# A comparison of effective electron mass and band gap among crystals that contain sodium

Here we give the effective electron mass and band gap for 11 crystals that contain sodium. These are calculated values, obtained with PBE+D4 in CP2K 2026.2. The structures were not relaxed with the method used for these calculations. They come from an earlier relaxation with PBEsol.

```
crystal      structure  electron mass (mₑ)  band gap (eV)
NaCu3Ag2Cl6       P31m                0.25            0.5
NaCuCl2           Amm2                0.29            0.6
Na2Cu3AgCl6       P31m                0.29            0.8
NaLiSe2       P6_3/mmc                0.29            0.3
NaAgCl2           Amm2                0.31            1.7
Na7LiO4           C2/m                0.33            1.4
NaLiCl2           Amm2                0.45            5.0
RbNaLi2O2       Pmn2_1                0.46            1.7
KNaH2O2             Pm                0.50            2.9
NaLi2F3         P2_1/m                0.74            7.5
Na3As2PBr2        Fmm2                1.27            0.7
```

NaCu3Ag2Cl6 and Na3As2PBr2 mark the lower and upper limits of the effective electron mass, with 0.25 mₑ and 1.27 mₑ respectively. In this set, a larger band gap generally comes with a larger effective electron mass, although the relation is not strict. The trend has exceptions. NaLiCl2 has a larger band gap than Na3As2PBr2 (5.0 eV against 0.7 eV), yet its effective electron mass, 0.45 mₑ, is smaller than that of Na3As2PBr2, 1.27 mₑ. If we split the table into crystals that contain chlorine and those that do not, the 5 in the first group have a mean effective electron mass of 0.32 mₑ and the rest a mean of 0.60 mₑ.